This table holds the minimum direct gaps of 19 crystals of 5 elements. The numbers come from HSE06 calculations run in VASP. The structures used here come from an earlier relaxation with r2SCAN, which is another method. No calculation is needed for the mean atomic mass. The formula gives it.

| crystal | mean atomic mass (u) | minimum direct gap (eV) |
|---|---|---|
| LaScCu2Te2O2 (P4mm) | 74.8 | 1.9 |
| KBe2BO3F2 (R32) | 17.1 | 8.2 |
| Al2In4B2Sb3As5 (Amm2) | 79.7 | 0.5 |
| Sc4Cu2AsPSe4 (C222) | 60.7 | 1.4 |
| Ga4Cu2AsPSe4 (C222) | 69.0 | 1.1 |
| Y2Sc2AlInN6 (P2/m) | 41.1 | 2.0 |
| YAl2CNO (R-3m) | 30.8 | 2.0 |
| LaAg2BiSe2O2 (P4mm) | 94.2 | 1.3 |
| In4Cu2AsPSe4 (C222) | 84.0 | 0.6 |
| NaScHfTiO6 (F-43m) | 39.0 | 2.4 |
| SrCaZrHfO6 (F-43m) | 49.3 | 5.1 |
| Zn2Si2SbAsP2 (P1) | 55.7 | 1.5 |
| VPb2Se2ClO8 (P2_1) | 56.2 | 2.6 |
| BaZrHfSnO6 (I-4) | 62.2 | 3.7 |
| BaCaZrHfO6 (I-4) | 54.3 | 5.5 |
| Sr2Ca2BiSbO (I4mm) | 86.0 | 1.5 |
| BaMgZrHfO6 (I-4) | 52.7 | 5.4 |
| CuAgHgSnTe4 (I-4) | 125.1 | 0.3 |
| LaTiAlPbO6 (P4_2/mmc) | 51.7 | 3.6 |

Compare the minimum direct gap and mean atomic mass columns. Mostly, where the minimum direct gap is larger, the mean atomic mass is lower. Not all crystals follow it. BaCaZrHfO6 has a larger minimum direct gap than YAl2CNO, 5.5 eV versus 2.0 eV. Its mean atomic mass, however, is higher: 54.3 u versus 30.8 u. The mean minimum direct gap is 4.9 eV for the 4 crystals that contain zirconium. It is 2.1 eV for the remaining crystals.